## Results for crystals of space group Cmmm: densities of states near the Fermi level

Calculated densities of states near the Fermi level for 10 crystals of space group Cmmm are given in the table. The calculations used PBE as implemented in CP2K. Before these calculations, the structures were relaxed with a different method, PBEsol. The mean atomic mass follows from the formula alone and was not calculated.

| crystal | DOS within 0.2 eV of the Fermi level (states/eV per atom) | mean atomic mass (u) |
|---|---|---|
| Pt7Ir | 1.637 | 195 |
| La3Pb7 | 0.507 | 187 |
| TaW | 0.721 | 182 |
| TaMo | 0.676 | 138 |
| CoRu | 2.691 | 80 |
| Hf3TiB4 | 0.531 | 78 |
| Zr4CN | 0.628 | 65 |
| AlGa | 0.388 | 48 |
| HfTi3N4 | 0.423 | 47 |
| TiVO4 | 0.460 | 27 |

Of the crystals listed, CoRu has the highest density of states near the Fermi level, at 2.691 states/eV per atom, while AlGa has the lowest, at 0.388 states/eV per atom. The mean atomic mass and the density of states near the Fermi level broadly rise together. Crystals with a higher mean atomic mass mostly also have a higher density of states near the Fermi level. One departure from the trend: La3Pb7 has a higher mean atomic mass than CoRu (187 u versus 80 u), while its density of states near the Fermi level is lower (0.507 states/eV per atom versus 2.691 states/eV per atom).